# Computed distance to the site's neighbours, change in volume per atom and density of states near the Fermi level for a set of tin-doped crystals

The data set covers 10 tin-doped crystals. For each of them the distance to the site's neighbours, change in volume per atom and density of states near the Fermi level were calculated in the unnamed plane-wave code with r2SCAN, and the results are listed in the table.

```
crystal     crystal structure                                                              defect  mean distance to neighbours (Å)  change in volume (%)  DOS within 0.4 eV of the Fermi level (states/eV per atom)
Tl                        hcp  Sn-doped, −1% biaxial strain in the (0001) plane, cell of 36 atoms                            3.474                  -0.2                                                      0.420
Pt2Si                  I4/mmm                                          Sn-doped, cell of 24 atoms                            2.767                   2.5                                                      0.353
Al6Ni2CuPt               P3m1                                          Sn-doped, cell of 30 atoms                            2.544                   1.7                                                      0.199
Al2Pt            antifluorite                                          Sn-doped, cell of 48 atoms                            2.775                   1.6                                                      0.349
Ti5Se4                   I4/m                                          Sn-doped, cell of 27 atoms                            2.853                   2.7                                                      0.654
AlPd                    P2_13                                          Sn-doped, cell of 32 atoms                            2.687                   1.7                                                      0.214
HgGeSb2                   R3m                                          Sn-doped, cell of 28 atoms                            2.768                  -0.5                                                      0.303
Al3Cu2                  P-3m1                                          Sn-doped, cell of 30 atoms                            2.610                   2.3                                                      0.243
Mn5Si3               P6_3/mcm                                          Sn-doped, cell of 32 atoms                            2.674                  19.5                                                      0.422
CoNiSi2                Pmc2_1                                          Sn-doped, cell of 32 atoms                            2.556                   2.4                                                      0.303
```

The distance to the site's neighbours is largest for Sn-doped Tl, with 3.474 Å, and smallest for Sn-doped Al6Ni2CuPt, with 2.544 Å. Across the table, crystals with a higher density of states near the Fermi level tend to have a larger distance to the site's neighbours as well, although the trend is not strict. An example that runs the other way is Sn-doped Mn5Si3, whose density of states near the Fermi level of 0.422 states/eV per atom is higher than the 0.349 states/eV per atom of Sn-doped Al2Pt, while its distance to the site's neighbours, 2.674 Å, is smaller than the 2.775 Å found for Sn-doped Al2Pt. A close match in density of states near the Fermi level does not imply a close match in distance to the site's neighbours, as the comparison of Sn-doped Tl and Sn-doped Mn5Si3 shows: their densities of states near the Fermi level are 0.420 states/eV per atom and 0.422 states/eV per atom, their distances to the site's neighbours 3.474 Å and 2.674 Å.